## Defect formation energy, density of states near the Fermi level and maximum shift of a host atom for a set of point defects in crystals that contain zirconium

For 10 point defects in crystals that contain zirconium, the table shows the defect formation energy, density of states near the Fermi level and maximum shift of a host atom. These were obtained from PBE+D3(BJ) calculations in the unnamed code.

| crystal | crystal structure | defect | defect formation energy (eV) | DOS within 0.4 eV of the Fermi level (states/eV per atom) | max. shift of a host atom (Å) |
|---|---|---|---|---|---|
| ZrHfTe2S2 | P3m1 | Hf-on-Zr antisite, cell of 24 atoms | 0.10 | 0.21 | 0.0 |
| ZrHfTe2Se2 | P3m1 | Zr-on-Hf antisite, cell of 24 atoms | -0.14 | 0.25 | 0.0 |
| ZrHf2Te3Se3 | P3m1 | Te vacancy (site 3 of 3), cell of 35 atoms | 3.23 | 0.33 | 0.0 |
| ZrTi2Se5S | P3m1 | S vacancy, cell of 35 atoms | 3.76 | 0.37 | 0.0 |
| ZrTeSe | P3m1 | Te vacancy, cell of 26 atoms | 2.58 | 0.38 | 0.3 |
| BaZrTe6 | Amm2 | Te interstitial, cell of 33 atoms | 1.25 | 0.39 | 1.0 |
| ZrTiTeSe3 | Pm | Se vacancy (site 2 of 3), cell of 23 atoms | 2.39 | 0.41 | 0.4 |
| Zr3TiSe7S | P3m1 | Zr vacancy (site 2 of 3), cell of 35 atoms | 7.33 | 0.44 | 0.1 |
| ZrTiSe4 | P2/m | Ti interstitial, cell of 25 atoms | -1.95 | 0.45 | 0.1 |
| Zr2TeS3 | P3m1 | Te vacancy, cell of 23 atoms | 1.33 | 0.49 | 0.6 |

Of all crystals in the table, the Te vacancy in Zr2TeS3 has the highest density of states near the Fermi level, at 0.49 states/eV per atom. The lowest density of states near the Fermi level belongs to the Hf-on-Zr antisite in ZrHfTe2S2, at 0.21 states/eV per atom. In most cases, a higher density of states near the Fermi level goes with a larger maximum shift of a host atom. The Ti interstitial in ZrTiSe4 does not fit the pattern when set beside the Te interstitial in BaZrTe6. Its density of states near the Fermi level is higher (0.45 states/eV per atom against 0.39 states/eV per atom). Its maximum shift of a host atom is smaller (0.1 Å against 1.0 Å).

Each defect is neutral. Its energy is given for atoms exchanged with the pure elements.